The table lists the transverse speeds of sound of 12 crystals of space group Cc, calculated with PET-MAD-S 1.6 in UPET. The column for mean atomic mass follows from the formula of each crystal and does not depend on the calculations.

| crystal | mean atomic mass (u) | transverse speed of sound (km/s) |
|---|---|---|
| ZnHg2Te3 | 141.56 | 1.5 |
| NaHgAsS3 | 65.78 | 1.7 |
| InAuS3 | 81.59 | 1.7 |
| AlGa2Cd3Bi3Te3 | 126.12 | 1.7 |
| MgCd2TeS2 | 73.47 | 1.9 |
| AlAuS3 | 64.03 | 2.3 |
| GaCuTeS | 73.23 | 2.3 |
| AlGaS3 | 38.58 | 2.9 |
| TiWO5 | 44.53 | 3.1 |
| HfSi3Ge2N8 | 37.15 | 4.3 |
| ZrTi3Si4 | 43.40 | 4.5 |
| Si3Ge3N8 | 29.59 | 5.2 |

The highest transverse speed of sound belongs to Si3Ge3N8, at 5.2 km/s, while ZnHg2Te3 has the lowest, at 1.5 km/s. Crystals with a higher mean atomic mass mostly have a lower transverse speed of sound. The tendency does not hold for MgCd2TeS2 and NaHgAsS3. Although the mean atomic mass of MgCd2TeS2 is higher (73.47 u against 65.78 u), its transverse speed of sound is higher (1.9 km/s against 1.7 km/s). Grouping the crystals shows that the 3 which contain silicon reach a mean transverse speed of sound of 4.7 km/s, against 2.1 km/s for the others.